This table collects calculated formation energy, density and mean nearest-neighbour distance for 14 crystals that contain cadmium, obtained with LDA as implemented in CP2K. Mean atomic masses were obtained from the formulas, not from the calculations.

\begin{tabular}{lrrrr}
\hline
crystal & mean atomic mass (u) & formation energy (eV/atom) & density (g/cm³) & mean nearest-neighbour distance (Å) \\
\hline
ZnCd3Te4 (Cm) & 114.1 & -0.370 & 5.9 & 2.7037 \\
ZnCdTe2 (R-3m) & 108.2 & -0.206 & 7.4 & 2.8684 \\
Cd4Te3S (Cm) & 108.1 & -0.413 & 5.8 & 2.6566 \\
CdCu2SiTe4 (Aem2) & 97.2 & -0.053 & 5.9 & 2.5487 \\
Cd2SeS (Amm2) & 84.0 & -0.383 & 6.3 & 2.6487 \\
Cd2SnSeS2 (Imm2) & 81.1 & -0.507 & 6.3 & 2.7334 \\
Cd6SeS5 (P3m1) & 76.1 & -0.641 & 5.1 & 2.5202 \\
MgCd2Se2S (Imm2) & 73.2 & -0.805 & 4.7 & 2.5140 \\
MgZn2CdSe4 (Cm) & 72.9 & -0.746 & 5.0 & 2.4647 \\
Cs2CdPbF6 (R-3m) & 69.9 & -2.607 & 6.1 & 2.4283 \\
NaYCdN2 (P-4m2) & 50.5 & -0.519 & 4.4 & 2.3713 \\
CdP4 (P2\_1/c) & 47.3 & -0.076 & 4.0 & 2.2587 \\
CdNiO4 (Imma) & 39.2 & -0.713 & 4.6 & 1.7253 \\
Al2CdSnO6 (P-3m1) & 38.1 & -2.237 & 5.7 & 1.9045 \\
\hline
\end{tabular}

Where the mean atomic mass is higher, the mean nearest-neighbour distance is in most cases larger too. One case against the tendency: Cd4Te3S, with a higher mean atomic mass than Cd2SnSeS2 (108.1 u against 81.1 u), has a mean nearest-neighbour distance of 2.6566 Å, which is smaller than the 2.7334 Å of Cd2SnSeS2. Among these crystals, the largest mean nearest-neighbour distance belongs to ZnCdTe2, at 2.8684 Å, and the smallest to CdNiO4, at 1.7253 Å. LDA usually gives volumes slightly smaller than measured, and so densities slightly too high. Not all of these crystals need to be makeable, and calculations of this kind do not settle the question. Some exist only on paper.